### Calculated band gaps of crystals of space group P3m1

We calculate the band gaps of 8 crystals of space group P3m1. We use PW91 and run the calculations in Elk. The table below shows the results. Before these calculations we relax all structures with PBE. The formula fixes the mean atomic mass. The calculations do not produce it.

```
crystal     mean atomic mass (u)  band gap (eV)
Al2GaP3                       36            1.6
Al2GaAs2P                     51            1.2
GaAlP2                        40            1.5
AlBP2                         25            0.5
Al2GaSb3                      81            0.3
Al2GaSbAs2                    66            0.0
AlInP2                        51            1.4
In2SbAs                      107            0.0
```

The mean band gap is 1.2 eV for the 5 crystals that contain phosphorus and 0.1 eV for all others. Crystals with a larger band gap mostly have a lower mean atomic mass. AlBP2 has a band gap of 0.5 eV and a mean atomic mass of 25 u. GaAlP2 has a larger band gap, 1.5 eV. Its mean atomic mass, 40 u, is nonetheless higher. This pair goes against the trend.